Table of densities of states near the Fermi level for crystals that contain hafnium

The table lists densities of states near the Fermi level for 8 crystals that contain hafnium, calculated with r2SCAN in VASP 6.6.1. Geometries come from an earlier relaxation with PBEsol. The mean atomic mass column comes from the formula, not from the calculations.

```
crystal	structure	DOS within 0.2 eV of the Fermi level (states/eV per atom)	mean atomic mass (u)
ScHfH4	R-3m	0.18	37.91
Hf2Si3Ge	C2	0.28	85.64
Hf2Au	I4/mmm	0.31	184.65
HfTiSi4	F222	0.32	56.45
Zr2Hf2TiN5	R-3m	0.36	65.73
HfPtSi2	Pmc2_1	0.43	107.44
BaHfTi2O6	P4/mmm	0.46	50.75
ScHfCo4	F-43m	1.01	76.53
```

The density of states near the Fermi level of ScHfCo4, 1.01 states/eV per atom, is the highest in the table. That of ScHfH4, 0.18 states/eV per atom, is the lowest. In this set, density of states near the Fermi level does not follow mean atomic mass in any clear way.